Table of mean nearest-neighbour distance and electron affinity for films with (11-20) faces

For 12 films with (11-20) faces I calculated the mean nearest-neighbour distance and electron affinity with LDA, running the calculations in VASP. The table lists the results.

| crystal | crystal structure | film | mean nearest-neighbour distance (Å) | electron affinity (eV) |
|---|---|---|---|---|
| Ga2SbP(11-20) | R3m | 4.0 Å | 2.36 | 3.949 |
| ZnTe(11-20) | wurtzite | 4.2 Å | 2.53 | 3.119 |
| Zn2TeSe(11-20) | P3m1 | 8.2 Å | 2.42 | 3.748 |
| MgZn2O3(11-20) | P3m1 | 9.6 Å | 1.90 | 4.247 |
| CsICl2(11-20) | R-3m | 12.0 Å | 2.76 | 3.816 |
| AlInSbP(11-20) | R3m | 6.3 Å | 2.48 | 5.077 |
| GaAlSb2(11-20) | R3m | 4.3 Å | 2.59 | 4.011 |
| ScAlN2(11-20) | P-6m2 | 5.2 Å | 1.95 | 2.861 |
| LiBSe2(11-20) | P3m1 | 3.5 Å | 2.04 | 3.606 |
| Pb2SeS(11-20) | R3m | 4.2 Å | 2.71 | 3.469 |
| Zn3Cd2Se2S3(11-20) | R3m | 5.9 Å | 2.35 | 4.073 |
| ScNbCo2Sb2(11-20) | R3m | 8.3 Å | 2.43 | 4.314 |

Of all the crystals here, CsICl2(11-20) has the largest mean nearest-neighbour distance (2.76 Å) and MgZn2O3(11-20) the smallest mean nearest-neighbour distance (1.90 Å). The electron affinity and the mean nearest-neighbour distance appear unrelated in this set of crystals. MgZn2O3(11-20) and ScNbCo2Sb2(11-20) show how far apart the mean nearest-neighbour distance can be at nearly equal electron affinity: 4.247 eV and 4.314 eV for the electron affinity, 1.90 Å and 2.43 Å for the mean nearest-neighbour distance.